The table lists the distance to the site's neighbours, change in volume per atom and substitution energy of 13 sulfur-doped crystals that contain arsenic, calculated with PBEsol in the unnamed plane-wave code.

```
crystal       crystal structure                     defect  mean distance to neighbours (Å)  change in volume (%)  substitution energy (eV)
NaLiAsPN4                   I-4  S-doped, cell of 32 atoms                           2.1576                   4.6                       1.8
Zn2Si2As3P                   C2  S-doped, cell of 32 atoms                           2.3876                   0.3                       0.6
Ga4Sb3As                  P-43m  S-doped, cell of 32 atoms                           2.5170                   0.4                       0.2
CdSiAs2                   I-42d  S-doped, cell of 32 atoms                           2.5022                   0.0                       0.2
Ga6In2Sb3As5               P3m1  S-doped, cell of 48 atoms                           2.5098                   0.3                       0.2
CdGeAs2                   I-42d  S-doped, cell of 32 atoms                           2.5440                   0.2                      -0.1
ZnSnAs2                   I-42d  S-doped, cell of 32 atoms                           2.5335                   0.1                      -0.1
Ga2In5As5P2                 R3m  S-doped, cell of 42 atoms                           2.5868                   0.3                      -0.1
Ge3As4                     P31c  S-doped, cell of 28 atoms                           2.4143                  -0.8                      -0.1
In2SbAs                   I-42d  S-doped, cell of 32 atoms                           2.6644                   0.3                      -0.1
In7Sb2As5                  C2/m  S-doped, cell of 28 atoms                           2.8141                  -1.8                      -1.4
In8As5N3                  I-4m2  S-doped, cell of 32 atoms                           2.5848                  -0.6                      -1.5
In2AsN                     P3m1  S-doped, cell of 36 atoms                           2.6760                   3.4                      -2.0
```

S-doped In7Sb2As5 has the largest distance to the site's neighbours in the table (2.8141 Å), and S-doped NaLiAsPN4 has the smallest distance to the site's neighbours (2.1576 Å). Crystals with larger distances to the site's neighbours mostly have lower substitution energies. Compare S-doped Ga4Sb3As and S-doped Ge3As4. With 2.5170 Å, the distance to the site's neighbours of S-doped Ga4Sb3As is larger than the 2.4143 Å of S-doped Ge3As4, yet its substitution energy, 0.2 eV, is higher than -0.1 eV. With distances to the site's neighbours of 2.6644 Å and 2.6760 Å, S-doped In2SbAs and S-doped In2AsN are close in distance to the site's neighbours. Their substitution energies, -0.1 eV and -2.0 eV, differ clearly. Only neutral defects are considered, and the reference for exchanged atoms is the pure elements.